We consider 12 crystals that contain selenium. For each of them, formation energy and volume per atom were calculated with rev-vdW-DF2, using Quantum ESPRESSO.

```
crystal      structure  formation energy (eV/atom)  volume per atom (Å³)
WSe3            P4/mbm                        0.08                  35.0
As2Se3            C2/m                       -0.13                  24.0
BiSbTe2Se         C2/m                       -0.24                  31.8
SnPbTeSe2          R3m                       -0.28                  29.1
GaGe2SbSe5        P3m1                       -0.29                  23.5
Ge2Sn2Se3S          Pm                       -0.38                  24.8
GeSnSeS         P2_1/m                       -0.43                  24.2
Cd2SeS            Amm2                       -0.43                  23.1
WMoTeSe3          P3m1                       -0.48                  21.7
Hf3TaTe6Se2       P3m1                       -0.68                  28.0
Mo4TeSe5S2        P3m1                       -0.69                  20.4
TiSeS             P3m1                       -1.34                  20.3
```

Next we compare the volume per atom with the formation energy. Crystals with a larger volume per atom mostly have a higher formation energy as well. An example against the trend is Hf3TaTe6Se2 compared with GaGe2SbSe5. With 28.0 Å³ against 23.5 Å³, Hf3TaTe6Se2 has the larger volume per atom. Its formation energy, however, is lower: -0.68 eV/atom against -0.29 eV/atom. Of the crystals in the table, 5 contain sulfur. Their average volume per atom is 22.6 Å³. For the remaining crystals the average is 27.6 Å³. We should keep one limit in mind. The calculations say nothing about whether each crystal can be made. Some are purely theoretical.